Calculated outward shift of the neighbours and maximum shift of a host atom for lead vacancies in crystals that contain sulfur

The table below lists the outward shift of the neighbours and maximum shift of a host atom of 13 lead vacancies in crystals that contain sulfur, all calculated with PET-OMAD-S in UPET.

| crystal | crystal structure | defect | mean outward shift of neighbours (Å) | max. shift of a host atom (Å) |
|---|---|---|---|---|
| PbS | rock salt | Pb vacancy, cell of 31 atoms | 0.051 | 0.071 |
| Pb7SeS6 | C2/m | Pb vacancy (site 4 of 4), cell of 27 atoms | 0.132 | 0.157 |
| Sn2Pb3S5 | C2/m | Pb vacancy (site 2 of 2), cell of 29 atoms | 0.105 | 0.128 |
| SnPb4TeS4 | Cm | Pb vacancy (site 1 of 4), cell of 29 atoms | 0.067 | 0.137 |
| Pb2SeS | R-3m | Pb vacancy, cell of 27 atoms | 0.115 | 0.169 |
| Pb5SeS4 | R-3m | Pb vacancy (site 1 of 3), cell of 29 atoms | 0.074 | 0.126 |
| PbS2 | I4/mcm | Pb vacancy, cell of 23 atoms | 0.041 | 0.231 |
| Sn2Pb2SeS3 | Cm | Pb vacancy (next to 5 S and 1 Se), cell of 31 atoms | 0.114 | 0.160 |
| SnPbSeS | Pmm2 | Pb vacancy, cell of 31 atoms | -0.025 | 0.129 |
| SnPb2SeS2 | P3m1 | Pb vacancy (next to 3 S and 3 Se), cell of 23 atoms | 0.174 | 0.258 |
| Pb4TeSeS2 | P2/m | Pb vacancy (next to 3 S, 1 Se and 2 Te), cell of 31 atoms | -0.013 | 0.212 |
| Sn3Pb3SeS5 | Cm | Pb vacancy (next to 6 S), cell of 35 atoms | 0.090 | 0.149 |
| GePbS3 | – | Pb vacancy, sheet, cell of 19 atoms | -0.025 | 1.008 |

Two crystals, the Pb vacancy in Sn2Pb3S5 and the Pb vacancy in SnPbSeS, have nearly equal maximum shift of a host atom (0.128 Å, 0.129 Å). Their outward shift of the neighbours, on the other hand, is clearly different: 0.105 Å compared with -0.025 Å. Next, look at maximum shift of a host atom against outward shift of the neighbours. Here the values do not follow any clear pattern.